For each of 15 crystals that contain platinum, the mean nearest-neighbour distance, longitudinal speed of sound and elastic constant C44 were calculated with PET-OMat-S in UPET 0.3.1 and entered in the table below.

```
crystal	structure	mean nearest-neighbour distance (Å)	longitudinal speed of sound (km/s)	C44 (GPa)
YMgPt	P-62m	2.8525	3.9	37
PtSn2	fluorite	2.8350	3.1	1
ZnAl3Pt12	P4/mmm	2.7508	4.2	94
Fe2CoPt5	I4/mmm	2.7249	4.3	120
NbInPt	half-Heusler	2.7215	4.5	65
Sc3Al3Ga2Pt	P-62m	2.6824	5.8	88
CoNiPt2	I-4m2	2.6445	4.3	100
CoNiPt2	R-3m	2.6393	4.6	78
Fe2NiPt	P4/mmm	2.6005	4.9	118
PtIrGe	half-Heusler	2.5210	4.3	48
Mn2Ni9Pt	P4/mmm	2.5175	5.5	121
Al4CoPt3	R3	2.5074	5.0	73
PtIrSi	half-Heusler	2.4600	4.7	50
PtP2	Pa-3	2.2649	6.0	99
CaPtB2O6	R-3	1.5509	5.9	40
```

Of the crystals in the table, YMgPt has the largest mean nearest-neighbour distance, at 2.8525 Å, and CaPtB2O6 the smallest, at 1.5509 Å. The mean nearest-neighbour distance and the longitudinal speed of sound broadly run against each other: crystals whose mean nearest-neighbour distance is larger mostly have a lower longitudinal speed of sound. A departure from this is found for Sc3Al3Ga2Pt and PtIrGe. Although the mean nearest-neighbour distance of Sc3Al3Ga2Pt is larger (2.6824 Å versus 2.5210 Å), its longitudinal speed of sound is higher (5.8 km/s versus 4.3 km/s).